# Crystals that contain hafnium: calculated density, Fermi velocity, mean nearest-neighbour distance and density of states near the Fermi level

We calculated the density, Fermi velocity, mean nearest-neighbour distance and density of states near the Fermi level of 6 crystals that contain hafnium with optB88-vdW, using CP2K 2026.2, and collect the results in the table below.

```
crystal    structure  density (g/cm³)  mean Fermi velocity (×10⁵ m/s)  mean nearest-neighbour distance (Å)  DOS within 0.2 eV of the Fermi level (states/eV per atom)
HfN      zinc blende            10.92                            7.36                                 2.12                                                       0.32
HfWC2          P-6m2            12.10                            6.96                                 2.15                                                       0.32
HfTaCN           R3m            14.03                            7.65                                 2.23                                                       0.30
HfMoP2         P-3m1             8.54                            3.62                                 2.53                                                       0.44
HfTe2      CdI2 type             7.56                            3.63                                 2.91                                                       0.21
CaLa2Hf        P-3m1             6.06                            2.65                                 3.44                                                       1.25
```

Of all entries, the density is highest for HfTaCN, at 14.03 g/cm³, and lowest for CaLa2Hf, at 6.06 g/cm³. In general, the density increases with the Fermi velocity, so that a higher Fermi velocity mostly goes along with a higher density. Comparing HfN and HfWC2 shows a deviation from this behaviour, since HfN combines a higher Fermi velocity (7.36 ×10⁵ m/s against 6.96 ×10⁵ m/s) with a density that is lower (10.92 g/cm³ against 12.10 g/cm³).